Listed here are 8 films that contain titanium with their band gap, electron affinity and ionisation energy, all calculated at the HSE06 level using VASP 6.6.1. The geometries used here come from an earlier relaxation with PBEsol.

```
crystal         crystal structure                    film  band gap (eV)  electron affinity (eV)  ionisation energy (eV)
TiO2(001)                  P2_1/c                   7.4 Å          4.477                     4.2                    8.71
TiSi3C4(11-20)               P3m1                   6.3 Å          1.879                     3.6                    5.48
Sc2TiSiO7(010)                 Cm                   4.3 Å          4.847                     1.5                    6.36
HfTiO4(100)                  Pmma                   7.8 Å          3.945                     3.9                    7.83
HfTiSeO3(001)                   –  7 Å, Se at the surface          2.175                     4.3                    6.49
TiGeO4(001)                I4_1/a                  10.2 Å          4.140                     4.2                    8.32
TiSiC2(11-20)                 R3m                   7.9 Å          1.463                     3.2                    4.68
TiSnO4(010)                  Cmmm                  13.3 Å          3.467                     5.0                    8.43
```

- TiSnO4(010) has the largest electron affinity in the table (5.0 eV), and Sc2TiSiO7(010) the smallest electron affinity (1.5 eV).
- In most cases a crystal with a larger electron affinity also has a higher ionisation energy.
- One exception is HfTiSeO3(001), whose electron affinity of 4.3 eV is larger than the 4.2 eV of TiO2(001), whilst its ionisation energy, 6.49 eV, is lower than 8.71 eV.